### Calculated volume per atom, density of states near the Fermi level and density, crystals of four elements

For 13 crystals of four elements I ran LDA calculations in SIESTA 5.4.2. The table gives the resulting volume per atom, density of states near the Fermi level and density. The mean atomic mass is not a calculated result. It follows from the formula.

```
crystal       structure  volume per atom (Å³)  DOS within 0.2 eV of the Fermi level (states/eV per atom)  mean atomic mass (u)  density (g/cm³)
Cd4SnTe4Se          R3m                 25.73                                                      0.171                   116            7.473
HfTiCuSb3          Pmm2                 19.77                                                      0.631                   109            9.172
Sr2Zr2Te3Se3       Amm2                 29.35                                                      0.198                    98            5.530
MgZn3Bi2S        P4/mmm                 24.83                                                      0.340                    96            6.407
NbWSe2S2           P3m1                 18.75                                                      0.464                    83            7.363
SrScSi2Sn2         Amm2                 22.27                                                      0.428                    71            5.295
Hf2Ti2TaN5          R3m                 10.19                                                      0.334                    70           11.464
FeHgPd2O4          C2/m                 12.38                                                      0.600                    67            8.942
V3ZnCu3Pd          P4mm                 12.23                                                      0.642                    64            8.742
TlGe2AsN4           I-4                 13.65                                                      0.700                    60            7.306
KNb2BiO6          I-42m                 12.63                                                      0.325                    53            6.969
Al3SbPN              Cm                 18.06                                                      0.174                    41            3.795
NbAlSiC           P-3m1                 13.26                                                      0.428                    40            5.010
```

- Crystals with a higher mean atomic mass mostly have a larger volume per atom too.
- Compare Hf2Ti2TaN5 and Al3SbPN. The mean atomic mass of Hf2Ti2TaN5 is higher (70 u against 41 u), but its volume per atom, 10.19 Å³, is smaller than that of Al3SbPN, 18.06 Å³.
- I also find V3ZnCu3Pd and NbAlSiC out of line. With 64 u for V3ZnCu3Pd and 40 u for NbAlSiC, V3ZnCu3Pd has the higher mean atomic mass. Its volume per atom, 12.23 Å³, is still smaller than that of NbAlSiC, 13.26 Å³.
- Crystals that contain selenium (3 of them) show a mean volume per atom of 24.61 Å³. The others show 15.93 Å³.